**Data brief on crystals that contain chromium: net spin moment per atom, density of states near the Fermi level and degree of spin polarisation near the Fermi level**

This brief covers 9 crystals that contain chromium. The net spin moment per atom, density of states near the Fermi level and degree of spin polarisation near the Fermi level in the table come from my PW91 calculations in GPAW. I used structures that had already been relaxed with PBEsol. The mean atomic mass needs no calculation. It is fixed by the formula.

| crystal | structure | net moment per atom (μB) | DOS within 0.2 eV of the Fermi level (states/eV per atom) | degree of spin polarisation (%) | mean atomic mass (u) |
|---|---|---|---|---|---|
| NbCrO4 | Cmmm | 0.5 | 0.18 | 85 | 35 |
| MnCrO4 | Cmmm | 0.2 | 0.32 | 71 | 28 |
| CrCuTeSe | P3m1 | 0.8 | 0.23 | 67 | 81 |
| Zn2CrFe | P4/mmm | 1.3 | 0.72 | 31 | 60 |
| CaCr2AsP | I4mm | 0.5 | 0.89 | 30 | 50 |
| CrCoTeSe | P3m1 | 1.2 | 0.44 | 28 | 79 |
| CrFeRh4Ge2 | R-3m | 1.0 | 0.90 | 16 | 83 |
| ZrCrN2 | P4/mmm | 0.7 | 0.35 | 15 | 43 |
| CrFeIr4Ge2 | R-3m | 0.9 | 0.87 | 3 | 128 |

For degree of spin polarisation near the Fermi level, the range runs from 3 % for CrFeIr4Ge2 up to 85 % for NbCrO4. On the whole, a higher degree of spin polarisation near the Fermi level mostly comes with a lower density of states near the Fermi level here.

Compare CaCr2AsP with ZrCrN2: CaCr2AsP has the higher degree of spin polarisation near the Fermi level (30 % versus 15 %), but a density of states near the Fermi level (0.89 states/eV per atom) that is higher than that of ZrCrN2 (0.35 states/eV per atom). Likewise, CrFeRh4Ge2 and CrFeIr4Ge2 do not follow the pattern. The higher degree of spin polarisation near the Fermi level belongs to CrFeRh4Ge2 (16 % vs. 3 % for CrFeIr4Ge2), while the density of states near the Fermi level of CrFeRh4Ge2, 0.90 states/eV per atom, is higher than that of CrFeIr4Ge2, 0.87 states/eV per atom. Averaged over the 3 crystals that contain iron, the degree of spin polarisation near the Fermi level is 17 %, against 49 % for the rest.